### Calculated electron affinity, band gap and ionisation energy for films that contain tellurium

In this example, VASP and PBE were used to calculate the electron affinity, band gap and ionisation energy for 9 films that contain tellurium, and the results are collected in the table below. As a preparation step, all crystal structures were relaxed with PBEsol.

```
crystal	crystal structure	film	electron affinity (eV)	band gap (eV)	ionisation energy (eV)
RbAuTe(001)	Pmma	21.6 Å	2.547	0.91	3.46
GeSnSb2Te5(010)	Cm	12.2 Å	3.955	0.50	4.45
GeSnTeSe(010)	Cm	10.4 Å	4.013	0.50	4.51
ScGe2SbTe5(010)	Cm	8.9 Å	4.332	0.26	4.60
GePb4Te4Se(11-20)	R3m	8.8 Å	3.900	0.79	4.69
InTe(010)	C2/m	8.9 Å	4.396	0.55	4.95
ZnCdHgTe3(010)	Imm2	6.7 Å	3.772	1.22	5.00
ZnTe(11-20)	wurtzite	8.5 Å	3.158	2.16	5.32
LiScTe2(11-20)	R3m	4.6 Å	3.877	1.71	5.59
```

A quick scan shows that the ionisation energy ranges from 3.46 eV for RbAuTe(001) up to 5.59 eV for LiScTe2(11-20). Next, compare band gap and ionisation energy. In this table, a larger band gap usually goes along with a higher ionisation energy. Not every pair follows it. Compare RbAuTe(001) and ScGe2SbTe5(010): the band gap of RbAuTe(001) is 0.91 eV, that of ScGe2SbTe5(010) is 0.26 eV, but for the ionisation energy we find 3.46 eV for RbAuTe(001) and 4.60 eV for ScGe2SbTe5(010), so the ionisation energy of RbAuTe(001) is lower.